We calculate the density of states near the Fermi level and maximum atomic spin moment of 6 point defects in crystals that contain molybdenum with PBE+D3(BJ), using GPAW, and collect the results in the table below.

```
crystal    crystal structure                                                              defect  DOS within 0.4 eV of the Fermi level (states/eV per atom)  max. spin moment of an atom (μB)
TaMoSe2S2              P-6m2  Fe-doped, −3% biaxial strain in the (0001) plane, cell of 24 atoms                                                       0.60                             1.538
NbMo3S8                 Pmm2                                          Fe-doped, cell of 24 atoms                                                       0.40                             1.196
NbMoS4                 P-6m2                                          Cr-doped, cell of 24 atoms                                                       0.30                             0.945
VMoSe2S2                P3m1                          S vacancy (next to 3 Mo), cell of 23 atoms                                                       0.36                             0.732
VWMo2S8                 Imm2                           S vacancy (site 2 of 4), cell of 23 atoms                                                       0.23                             0.422
TiMoTeS3                P3m1                           S vacancy (site 2 of 3), cell of 23 atoms                                                       0.33                             0.000
```

Of all crystals in the table, Fe-doped TaMoSe2S2 has the highest density of states near the Fermi level (0.60 states/eV per atom) and the S vacancy in VWMo2S8 the lowest (0.23 states/eV per atom). The table shows a tendency for maximum atomic spin moment and density of states near the Fermi level to rise together. Compare Cr-doped NbMoS4 with the S vacancy in VMoSe2S2: Cr-doped NbMoS4 has the larger maximum atomic spin moment, 0.945 μB against 0.732 μB, while its density of states near the Fermi level of 0.30 states/eV per atom is lower than the 0.36 states/eV per atom of the S vacancy in VMoSe2S2.